**Sheets that contain hydrogen: computed ionisation energy, energy above the bulk and band gap**

Listed are 8 sheets that contain hydrogen with their ionisation energy, energy above the bulk and band gap, all calculated with r2SCAN+rVV10 as implemented in VASP 6.6.1.

\begin{tabular}{lrrrr}
\hline
crystal & form & ionisation energy (eV) & energy above the bulk (J/m²) & band gap (eV) \\
\hline
SnPHO3 & single layer & 6.381 & 0.35 & 4.44 \\
CdH2O2 & 2 layers & 4.551 & 0.62 & 2.54 \\
MgH2O2 & 4 layers & 4.645 & 0.62 & 4.03 \\
NiH2O2 & single layer & 2.819 & 0.69 & 1.78 \\
SiH & 2 layers & 5.294 & 0.17 & 2.36 \\
GeH & single layer & 5.004 & 0.16 & 1.57 \\
FeH2O2 & 2 layers & 1.240 & 0.72 & 0.21 \\
CrH2O2 & 2 layers & 2.732 & 0.93 & 1.02 \\
\hline
\end{tabular}

The band gap tends to follow the ionisation energy: a higher ionisation energy usually comes with a larger band gap. The tendency does not hold for SiH and MgH2O2. With a higher ionisation energy (5.294 eV against 4.645 eV), SiH still has a smaller band gap (2.36 eV against 4.03 eV). SnPHO3 has the largest band gap in the table (4.44 eV), and FeH2O2 has the smallest band gap (0.21 eV).